**Point defects in crystals that contain sodium compared by maximum shift of a host atom and maximum gap near the Fermi level**

This section collects maximum shift of a host atom and maximum gap near the Fermi level for 13 point defects in crystals that contain sodium. The values are results of PBE calculations carried out with the unnamed plane-wave code.

| crystal | crystal structure | defect | max. shift of a host atom (Å) | max. gap near the Fermi level (eV) |
|---|---|---|---|---|
| Na4Li2MnCl8 | I4/mmm | Na-on-Li antisite, cell of 30 atoms | 0.14 | 2.4 |
| K4Na2Al2As3P | Cm | As-on-Al antisite, cell of 24 atoms | 0.15 | 0.7 |
| NaAlO2 | R-3m | Al vacancy, cell of 51 atoms | 0.18 | 4.4 |
| Na6CuAuO4 | Cmmm | Cu vacancy, cell of 47 atoms | 0.19 | 1.5 |
| NaFeF3 | Cmcm | Li interstitial, cell of 31 atoms | 0.19 | 1.0 |
| Na6MgO4 | P6_3mc | Mg vacancy, cell of 43 atoms | 0.21 | 2.0 |
| NaLuSeS | I4_1md | S vacancy, cell of 31 atoms | 0.25 | 1.5 |
| NaLiAg2O2 | C2/c | Li vacancy, cell of 23 atoms | 0.40 | 1.3 |
| NaLiTaNbO6 | R3 | Li interstitial, cell of 41 atoms | 0.44 | 2.8 |
| Na2FeO4 | Cmcm | O vacancy (4-fold site), cell of 27 atoms | 0.46 | 0.4 |
| NaLiI6O16 | P-4 | O vacancy (site 2 of 4), cell of 23 atoms | 0.54 | 1.7 |
| NaTi2BiO6 | R3 | Ti vacancy (6-fold site), cell of 29 atoms | 0.62 | 1.2 |
| Ba2NaCu2AgO4 | P-1 | Cu vacancy (8-fold site), cell of 29 atoms | 0.70 | 1.8 |

In this table, the maximum gap near the Fermi level and the maximum shift of a host atom show no clear relation to each other.